### Table of mean nearest-neighbour distance and surface energy for films with (11-20) faces

VASP calculations at the PBE level provide the mean nearest-neighbour distance and surface energy listed here for 17 films with (11-20) faces.

| crystal | crystal structure | film | mean nearest-neighbour distance (Å) | surface energy (J/m²) |
|---|---|---|---|---|
| RuMo(11-20) | WC type | 8.3 Å | 2.593 | 2.583 |
| SiC(11-20) | P3m1 | 7.7 Å | 1.734 | 2.580 |
| VMoN2(11-20) | P-6m2 | 7.1 Å | 2.035 | 2.491 |
| FeNi(11-20) | WC type | 7.6 Å | 2.444 | 2.187 |
| ZrHf(11-20) | WC type | 4.8 Å | 2.975 | 1.724 |
| TaPbSe2(11-20) | P-6m2 | 7.0 Å | 2.663 | 0.771 |
| Al2Ga3As3P2(11-20) | R3m | 8.0 Å | 2.409 | 0.657 |
| CaZn2As2(11-20) | P-3m1 | 8.4 Å | 2.593 | 0.596 |
| Mg2SeS(11-20) | P3m1 | 8.3 Å | 2.441 | 0.448 |
| InP(11-20) | wurtzite | 4.2 Å | 2.509 | 0.435 |
| GdAgS2(11-20) | R3m | 6.6 Å | 2.513 | 0.430 |
| InAg(11-20) | WC type | 8.1 Å | 2.878 | 0.382 |
| CdS(11-20) | wurtzite | 8.4 Å | 2.505 | 0.311 |
| ZnBeSe2(11-20) | P3m1 | 5.8 Å | 2.251 | 0.294 |
| MgCd2Te2Se(11-20) | P3m1 | 9.1 Å | 2.693 | 0.233 |
| Cd2AsBr(11-20) | P3m1 | 4.5 Å | 2.599 | 0.094 |
| InBP2(11-20) | P3m1 | 7.3 Å | 2.099 | −0.001 |

The largest mean nearest-neighbour distance in the table belongs to ZrHf(11-20) (2.975 Å), the smallest to SiC(11-20) (1.734 Å). For this set of crystals, mean nearest-neighbour distance and surface energy vary without any clear connection. RuMo(11-20) and Cd2AsBr(11-20) have nearly the same mean nearest-neighbour distance (2.593 Å and 2.599 Å) but clearly different surface energy, 2.583 J/m² against 0.094 J/m².